**Crystals of space group Imm2: minimum direct gap and volume per atom**

We calculated the minimum direct gap and volume per atom of 10 crystals of space group Imm2. The method was r2SCAN. The calculations ran in GPAW. The mean atomic mass was not calculated. It is taken from the formula.

\begin{tabular}{lrrr}
\hline
crystal & minimum direct gap (eV) & volume per atom (Å³) & mean atomic mass (u) \\
\hline
NaNO2 & 3.02 & 12.99 & 17.25 \\
YScAlN3 & 1.56 & 11.59 & 33.81 \\
Al3AsP2 & 1.95 & 21.33 & 36.30 \\
AlIn2N3 & 0.93 & 13.65 & 49.77 \\
Si2Ge2SnC & 0.57 & 19.13 & 55.36 \\
Ga3AsP2 & 1.79 & 21.29 & 57.67 \\
SiGe2 & 1.32 & 21.90 & 57.78 \\
Si2Sn & 0.88 & 24.58 & 58.29 \\
AlGa2SbAs2 & 0.90 & 24.87 & 73.01 \\
Ga3In2As5 & 0.45 & 24.96 & 81.34 \\
\hline
\end{tabular}

The largest volume per atom in the table belongs to Ga3In2As5, at 24.96 Å³. The smallest belongs to YScAlN3, at 11.59 Å³. Crystals with a larger volume per atom mostly have a higher mean atomic mass as well. An exception is Al3AsP2. Its volume per atom of 21.33 Å³ is larger than the 19.13 Å³ of Si2Ge2SnC. Its mean atomic mass of 36.30 u is lower than the 55.36 u of Si2Ge2SnC. The mean volume per atom is 12.74 Å³ for the 3 crystals that contain nitrogen. It is 22.58 Å³ for the others. These calculations do not settle whether each crystal can be made. Several may exist only on paper.